Listed below are 8 point defects in crystals that contain zirconium with their defect formation energy and density of states near the Fermi level, as calculated with PBEsol in VASP.

```
crystal	crystal structure	defect	defect formation energy (eV)	DOS within 0.4 eV of the Fermi level (states/eV per atom)
ZrN	rock salt	B interstitial, cell of 33 atoms	3.9	0.287
ZrTi3Si8	Amm2	Ti vacancy (site 1 of 2), cell of 35 atoms	3.1	0.269
ZrTa2Nb3N6	Cm	N vacancy (next to 5 Nb and 1 Zr), cell of 35 atoms	3.0	0.306
Zr3HfCN3	Amm2	N interstitial, cell of 33 atoms	2.5	0.258
ZrTaTe2Se2	P2/m	Zr-on-Se antisite, cell of 24 atoms	1.7	0.531
Zr3Sn	Fm-3m	Zr-on-Sn antisite, cell of 32 atoms	0.3	1.278
ZrHf2CN2	P-3m1	Zr-on-Hf antisite, cell of 24 atoms	0.2	0.281
Zr2Ta5C7	C2/m	Zr-on-Ta antisite (site 3 of 3), cell of 28 atoms	-0.5	0.287
```

No crystal in the table exceeded the Zr-on-Sn antisite in Zr3Sn in density of states near the Fermi level, which came to 1.278 states/eV per atom, and none fell below the N interstitial in Zr3HfCN3, at 0.258 states/eV per atom. The density of states near the Fermi level and the defect formation energy showed no evident connection among these crystals. The defects were taken as neutral, and their energies were given for atoms exchanged with the pure elements.